For 12 crystals that contain gallium, the densities of states near the Fermi level were calculated with LDA, using VASP 6.6.1, and are collected in the table that follows. The geometries were not optimized anew: they had been relaxed beforehand with PBE. The mean atomic mass requires no calculation of the kind described above, since it is fixed by the formula.

| crystal | mean atomic mass (u) | DOS within 0.2 eV of the Fermi level (states/eV per atom) |
|---|---|---|
| Zn3Ga3Pt4 (P2/m) | 118.6 | 0.373 |
| HfTaGa4 (Pmmm) | 106.4 | 0.425 |
| Ga2In3 (C2/m) | 96.8 | 0.410 |
| Zn6GaBi (R-3m) | 83.9 | 0.350 |
| Nb3Ga2 (P4/mbm) | 83.6 | 0.419 |
| Zr3Ga2 (P4/mbm) | 82.6 | 1.118 |
| TiGa6W (C2/m) | 81.3 | 0.300 |
| TiGaSb (Fdd2) | 79.8 | 0.407 |
| Ga2Sb3AsP4 (R3m) | 70.4 | 0.185 |
| Nb2GaC (P6_3/mmc) | 66.9 | 0.440 |
| CaGa2 (P6_3/mmc) | 59.8 | 0.146 |
| LiSc2Ga2 (P4/mbm) | 47.3 | 0.764 |

In this table, the mean atomic mass and the density of states near the Fermi level show no clear relation to each other. For Zn6GaBi and Zr3Ga2, the mean atomic masses are nearly equal (83.9 u, 82.6 u), whereas the densities of states near the Fermi level, 0.350 states/eV per atom and 1.118 states/eV per atom, differ markedly.